Calculated band gaps of crystals that contain aluminium

For 12 crystals that contain aluminium, the table reports band gaps as obtained from calculations with PBE. These calculations were carried out in PySCF. Before these calculations, all structures had been relaxed with LDA. The mean atomic mass is not a calculated result. It follows directly from the chemical formula.

| crystal | band gap (eV) | mean atomic mass (u) |
|---|---|---|
| AlIn2Sb3 (P3m1) | 0.46 | 103.65 |
| InAlSb2 (P-4m2) | 0.72 | 96.33 |
| TaAlPb2O6 (P4/mmm) | 1.35 | 71.83 |
| Al3In2As5 (R3m) | 0.76 | 68.52 |
| Al4CuRu (Cmmm) | 0.00 | 45.42 |
| Al3SbP2 (P3m1) | 0.21 | 44.11 |
| LaAlO3 (R-3c) | 3.93 | 42.78 |
| Al2AsP (P3m1) | 1.29 | 39.96 |
| LaYAl2O6 (R32) | 4.70 | 37.78 |
| Al3AsP2 (P3m1) | 1.36 | 36.30 |
| Al3InN4 (Pm-3m) | 2.03 | 31.47 |
| AlB2N3 (P6_3mc) | 3.81 | 15.10 |

The data show a tendency for the mean atomic mass and the band gap to move in opposite directions. A crystal with a higher mean atomic mass mostly has a smaller band gap. One exception concerns InAlSb2 and Al4CuRu. Of the two, InAlSb2 has the higher mean atomic mass, at 96.33 u compared with 45.42 u. Its band gap of 0.72 eV is nevertheless larger than the 0.00 eV found for Al4CuRu. LaYAl2O6 shows the largest band gap in the table, with 4.70 eV. Al4CuRu lies at the other end, with 0.00 eV.